This table holds 18 crystals that contain yttrium. For each one it gives the band gap and effective hole mass, as calculated with PBE in Quantum ESPRESSO.

```
crystal      structure  band gap (eV)  hole mass (mₑ)
LaYCr2O6            R3            1.6           5.133
YSc6InN8          C2/m            0.4           0.392
Y2Al3BN6          P3m1            1.2           0.948
YScAlN3           I4mm            0.5           0.410
CaYGaO4           I4mm            3.8           1.461
LaLu2YO6           R32            4.0           0.848
YSc9Ga2N12        C2/m            0.4           0.354
Y2AlGa2InN6         P1            2.1           1.556
YSc2InN4         I-4m2            0.8           0.408
YSc2AlN4          C2/m            0.4           0.406
YNbO4            I-4m2            1.9           2.887
Y2MgTe4          P-6m2            1.0           0.734
YScTa2O8            C2            3.8           2.128
KYSn2O6         P4/mmm            1.2           1.699
Y2ScAlN4           R3m            0.3           0.414
CaYScO4           I4mm            3.5           1.387
La2YAlO6           R-3            4.2           1.452
LaYSc2O6        P4/mmm            2.6           0.721
```

The effective hole mass ranges from 0.354 mₑ for YSc9Ga2N12 to 5.133 mₑ for LaYCr2O6. In most cases, a crystal with a larger effective hole mass also has a larger band gap. This is a tendency, not a law.

Compare LaYCr2O6 and LaLu2YO6: effective hole mass 5.133 mₑ and 0.848 mₑ, band gap 1.6 eV and 4.0 eV. Here the crystal with the larger effective hole mass has the smaller band gap, against the trend. Split the table in two. The 9 crystals that contain oxygen have a mean effective hole mass of 1.968 mₑ. The remaining ones average 0.625 mₑ.

Not every crystal here may be possible to make. Calculations of this kind cannot tell, and some are known only on paper.